# Computed distance to the site's neighbours and gap between filled and empty levels for point defects in crystals that contain bromine

The following table holds 17 point defects in crystals that contain bromine together with their distance to the site's neighbours and gap between filled and empty levels, all calculated by me with r2SCAN in the unnamed code.

| crystal | crystal structure | defect | mean distance to neighbours (Å) | gap between filled and empty levels (eV) |
|---|---|---|---|---|
| Ag3Br2Cl | P-3m1 | Hg-doped, cell of 24 atoms | 2.9956 | 0.000 |
| CdSbS2Br | C2/m | Al-doped, cell of 30 atoms | 2.5084 | 0.000 |
| CuAgBr2 | P-4m2 | Te-doped, cell of 32 atoms | 2.5542 | 0.000 |
| NiBr2 | – | S-doped, sheet, cell of 36 atoms | 2.2912 | 0.000 |
| NaLiAu2I2Br4 | P1 | 16.7% Se | 2.6709 | 0.000 |
| Cs2SeBr6 | Fm-3m | Ca-doped, cell of 36 atoms | 3.6845 | 0.000 |
| LaBr2Cl | Pm | 25% Ca | 3.0823 | 0.101 |
| BiSb3Br4O4 | – | Sn-doped, sheet, cell of 24 atoms | 2.2134 | 0.559 |
| NbBr2O | – | Sb-doped, sheet, cell of 32 atoms | 2.1760 | 0.586 |
| CsAuBr3 | I4/mmm | Cl-doped, cell of 30 atoms | 2.3223 | 0.702 |
| CdBr2 | – | Au-doped, sheet, cell of 36 atoms | 2.8033 | 0.757 |
| Li6BrClO2 | P4/mmm | Mg-doped, cell of 30 atoms | 1.9645 | 0.863 |
| Pb2BrClF2 | P4mm | S-doped, cell of 24 atoms | 3.1035 | 0.983 |
| K2PdBr4 | P4/mmm | Cl-doped, cell of 28 atoms | 2.3365 | 1.439 |
| AgBr | wurtzite | Cl-doped, cell of 48 atoms | 2.6016 | 1.566 |
| KZn2BBr2O3 | R32 | Cd-doped, cell of 63 atoms | 2.1667 | 4.140 |
| Ac2BrClO2 | P4mm | I-doped, cell of 24 atoms | 3.7647 | 4.715 |

Sorting the crystals by distance to the site's neighbours does not bring their gap between filled and empty levels into any recognisable order. Among these crystals, the distance to the site's neighbours of I-doped Ac2BrClO2 is largest, at 3.7647 Å, while that of Mg-doped Li6BrClO2 is smallest, at 1.9645 Å. The mean distance to the site's neighbours is 2.9821 Å among the 5 crystals that contain chlorine and 2.5274 Å among the others.